The table lists densities of states near the Fermi level for 7 crystals that contain chromium, calculated with PBE in CP2K. Mean atomic mass is given for reference and is fixed by the formula of each crystal.

```
crystal            mean atomic mass (u)  DOS within 0.2 eV of the Fermi level (states/eV per atom)
Cr2Al (I4/mmm)                     43.7                                                        0.9
CrAs2O6 (P-31m)                    33.1                                                        0.6
TiVCr4C4 (C2/m)                    35.5                                                        0.9
V2CrWN4 (P-3m1)                    49.2                                                        0.4
Cr4CN3 (Cmmm)                      32.8                                                        0.8
Cr3Co3Ge2 (P-6m2)                  59.8                                                        1.1
HfCrCN (P4/mmm)                    64.1                                                        0.3
```

No clear relation between density of states near the Fermi level and mean atomic mass is seen in this table. Of the crystals listed, 3 contain nitrogen. Their mean density of states near the Fermi level is 0.5 states/eV per atom, against 0.9 states/eV per atom for the others.